**On the band gap and volume per atom of crystals of space group R-3m that contain chromium**

The table below lists the band gap and volume per atom of 6 crystals of space group R-3m that contain chromium, as calculated with PBEsol in the unnamed code.

```
crystal  band gap (eV)  volume per atom (Å³)
Cr                0.00                  13.3
CrAuO2            0.46                  11.8
CrAgO2            0.28                  11.7
CrPdO2            0.00                  11.2
CuCrO2            0.92                  10.7
LiCrO2            2.95                   8.8
```

On the whole, where the band gap was larger, the volume per atom was smaller. One exception was CrAuO2, whose band gap of 0.46 eV was larger than the 0.00 eV of CrPdO2, while its volume per atom, 11.8 Å³, was larger than that of CrPdO2, 11.2 Å³.

Band gaps calculated with PBEsol are usually smaller than measured ones.